For 13 crystals of three elements, the Fermi velocities listed here come from calculations with r2SCAN+rVV10, carried out in VASP. These calculations started from structures already relaxed with PBE. The mean atomic mass listed in the table is not a result of the calculations. It follows directly from the chemical formula.

```
crystal  structure  mean Fermi velocity (×10⁵ m/s)  mean atomic mass (u)
Cr2SiP       P-6m2                            2.75                  40.8
Pt2SiGe       Pmm2                            5.82                 122.7
Cu2IN        P-4m2                            3.13                  67.0
VWN2        P4/mmm                            3.78                  65.7
FeCoB2        Amm2                            2.22                  34.1
Co2NiIr       Pmm2                            3.16                  92.2
Li2LuIn    Heusler                            4.44                  75.9
CdAg2Sn       P3m1                            9.32                 111.7
GaAlSb2         Cm                            9.49                  85.1
TiNbGe2       Cmmm                            4.47                  71.5
AlNiPt        P3m1                            4.76                  93.6
HfTiSi2       Cmmm                            4.24                  70.6
In2SbP        R-3m                            8.03                  95.6
```

There is a general trend linking the two properties. Crystals whose mean atomic mass is higher mostly have a Fermi velocity that is higher too. The comparison between Pt2SiGe and GaAlSb2 breaks the pattern. The mean atomic mass is 122.7 u for Pt2SiGe and 85.1 u for GaAlSb2, but the Fermi velocity of Pt2SiGe, 5.82 ×10⁵ m/s, is lower than the 9.49 ×10⁵ m/s found for GaAlSb2. The same kind of departure appears for Co2NiIr and TiNbGe2. Here Co2NiIr is the crystal with the higher mean atomic mass, at 92.2 u rather than 71.5 u, but its Fermi velocity, 3.16 ×10⁵ m/s, is lower than the 4.47 ×10⁵ m/s of TiNbGe2. The highest Fermi velocity in the table belongs to GaAlSb2, at 9.49 ×10⁵ m/s, while FeCoB2 sits at the other end with 2.22 ×10⁵ m/s.